For 11 films with (010) faces that contain nitrogen I ran PBEsol calculations in Quantum ESPRESSO. The table shows the resulting mean nearest-neighbour distance, surface energy and work function.

| crystal | crystal structure | film | mean nearest-neighbour distance (Å) | surface energy (J/m²) | work function (eV) |
|---|---|---|---|---|---|
| Nb3V2N5(010) | Amm2 | 14.3 Å | 2.1004 | 3.41 | 4.04 |
| Zr3CN2(010) | Immm | 6.9 Å | 2.2310 | 1.66 | 2.67 |
| Ta3CN2(010) | Amm2 | 13.5 Å | 2.0501 | 3.80 | 4.68 |
| ZrHfCN(010) | P2_1/m | 9.7 Å | 2.1936 | 3.40 | 3.28 |
| ZrTi3N4(010) | C2/m | 6.1 Å | 2.0074 | 2.94 | 3.17 |
| Zr6CN5(010) | Cmmm | 13.7 Å | 2.2354 | 1.48 | 2.39 |
| ZrTiNbN3(010) | Imm2 | 6.6 Å | 2.1064 | 1.52 | 2.73 |
| AlBN2(010) | Pmn2_1 | 5.0 Å | 1.6325 | 5.61 | 4.61 |
| Hf4CN(010) | Cmmm | 3.8 Å | 2.1997 | 2.32 | 3.76 |
| HfTi3N2(010) | Amm2 | 13.9 Å | 2.0701 | 2.41 | 3.64 |
| Zr4CN(010) | Cmmm | 7.7 Å | 2.2331 | 2.11 | 3.25 |

Zr6CN5(010) has the largest mean nearest-neighbour distance in the table at 2.2354 Å, and AlBN2(010) has the smallest mean nearest-neighbour distance at 1.6325 Å. In general, the mean nearest-neighbour distance goes down as the surface energy goes up. Where the surface energy is higher, the mean nearest-neighbour distance tends to be smaller. One case that doesn't fit is Nb3V2N5(010) compared with ZrTi3N4(010). The surface energy of Nb3V2N5(010) is 3.41 J/m² and that of ZrTi3N4(010) is 2.94 J/m², but the mean nearest-neighbour distance of Nb3V2N5(010) (2.1004 Å) is larger than the 2.0074 Å of ZrTi3N4(010).